Table of lattice parameter a, formation energy and maximum atomic spin moment for crystals of space group R3m that contain bromine

Here you find 9 crystals of space group R3m that contain bromine. For each of them, the lattice parameter a, formation energy and maximum atomic spin moment were calculated with rev-vdW-DF2 in VASP 6.6.1, and the table shows the results.

```
crystal  a (Å)  formation energy (eV/atom)  max. spin moment of an atom (μB)
ZnFePBr  3.548                     -0.1146                               2.5
NiBrCl   3.553                     -0.6717                               1.4
CoIBr    3.770                     -0.3675                               2.0
FeIBr    3.827                     -0.4837                               3.4
Mn2SbBr  3.723                      0.0201                               3.0
Mn2AsBr  3.722                     -0.0812                               3.2
Mn2BiBr  3.671                      0.0738                               3.0
NiBrF    3.408                     -1.0210                               1.5
MnZnPBr  3.828                     -0.2817                               4.2
```

If you compare the lattice parameter a and the maximum atomic spin moment column, you will see that a larger lattice parameter a mostly goes with a larger maximum atomic spin moment. CoIBr and Mn2BiBr go against this tendency. The lattice parameter a is 3.770 Å for CoIBr and 3.671 Å for Mn2BiBr, so it is larger for CoIBr, but the maximum atomic spin moment of CoIBr is smaller: 2.0 μB compared with 3.0 μB. Look at the series Mn2AsBr 3.722 Å, Mn2SbBr 3.723 Å, Mn2BiBr 3.671 Å. One element goes down its group, and the lattice parameter a does not change in one direction only. With 3.828 Å, the lattice parameter a of MnZnPBr is the largest in this table. The lattice parameter a of NiBrF, 3.408 Å, is the smallest.